10 crystals that contain palladium listed. Their density of states near the Fermi level and formation energy were calculated with PBEsol, run in CP2K 2026.2. Not computed: mean atomic mass. It is fixed by the formula.

| crystal | mean atomic mass (u) | DOS within 0.2 eV of the Fermi level (states/eV per atom) | formation energy (eV/atom) |
|---|---|---|---|
| CuAgPdSn (R3m) | 99.1 | 0.3 | -0.10 |
| Pd5GePb (R3m) | 116.0 | 0.6 | -0.12 |
| CoPdAsP (Pmm2) | 67.8 | 0.6 | -0.30 |
| TaPd (P4/nmm) | 143.7 | 0.5 | -0.38 |
| Pd3Ir3Si2Ge (P-6) | 113.9 | 0.7 | -0.42 |
| Ni2Pd2PtSi3 (Pm) | 76.2 | 0.5 | -0.43 |
| TaNb2PdSi4 (Pm) | 73.2 | 0.4 | -0.44 |
| PdSnCl6 (R-3) | 54.7 | 0.7 | -0.68 |
| ZrPd2 (I4/mmm) | 101.4 | 0.6 | -0.76 |
| AlPd (P2_13) | 66.7 | 0.2 | -0.94 |

Mean atomic mass shows no clear dependence on density of states near the Fermi level in these rows.